Here we compare 8 films with (11-20) faces by their mean nearest-neighbour distance, work function and band gap. The values are not measured but calculated, with PBE in the unnamed code.

```
crystal         crystal structure                    film  mean nearest-neighbour distance (Å)  work function (eV)  band gap (eV)
Ge2PbC(11-20)               P-6m2                   5.9 Å                                 2.14                4.05          0.000
SiGe2Pb(11-20)                R3m                   8.5 Å                                 2.51                4.53          0.000
Si3PbC4(11-20)               P3m1                   4.9 Å                                 1.83                4.68          0.000
GeC(11-20)                   R-3m                   9.8 Å                                 1.74                4.50          0.000
HfAl(11-20)                     –  8 Å, Al at the surface                                 2.85                3.20          0.000
EuGdO2(11-20)                 R3m                   3.8 Å                                 2.24                2.71          0.000
MoP(11-20)                WC type                   4.9 Å                                 2.41                4.75          0.000
MoN(11-20)               P6_3/mmc                   4.3 Å                                 2.07                4.04          0.000
```

Of all the crystals listed, HfAl(11-20) has the largest mean nearest-neighbour distance (2.85 Å) and GeC(11-20) the smallest (1.74 Å). Knowing the work function of a crystal in this table tells us little about its mean nearest-neighbour distance.